Films that contain sulfur, with calculated band gap, electron affinity and ionisation energy

This entry recorded the band gap, electron affinity and ionisation energy of 6 films that contain sulfur. All values were calculated at the MS0 level with VASP. The crystal structures had been relaxed beforehand with HSE06.

| crystal | crystal structure | film | band gap (eV) | electron affinity (eV) | ionisation energy (eV) |
|---|---|---|---|---|---|
| Mg2CdSeS2(010) | Cmc2_1 | 3.6 Å | 3.6 | 2.78 | 6.356 |
| Ag3AsS4(100) | Pmn2_1 | 3.9 Å | 2.1 | 3.66 | 5.712 |
| BeAg2SnS4(100) | I-4 | 14.1 Å | 1.8 | 3.75 | 5.499 |
| InAg2BS4(100) | I-4 | 13.9 Å | 1.7 | 3.65 | 5.308 |
| YS2(010) | C2/m | 8.5 Å | 2.5 | 2.74 | 5.232 |
| Ga4CdSb4S(11-20) | R3m | 8.6 Å | 1.0 | 3.89 | 4.877 |

A larger band gap mostly went together with a higher ionisation energy. Compared with BeAg2SnS4(100), YS2(010) had a larger band gap, 2.5 eV against 1.8 eV, but a lower ionisation energy, 5.232 eV against 5.499 eV, contrary to the tendency. The highest ionisation energy was calculated for Mg2CdSeS2(010), at 6.356 eV, and the lowest ionisation energy for Ga4CdSb4S(11-20), at 4.877 eV.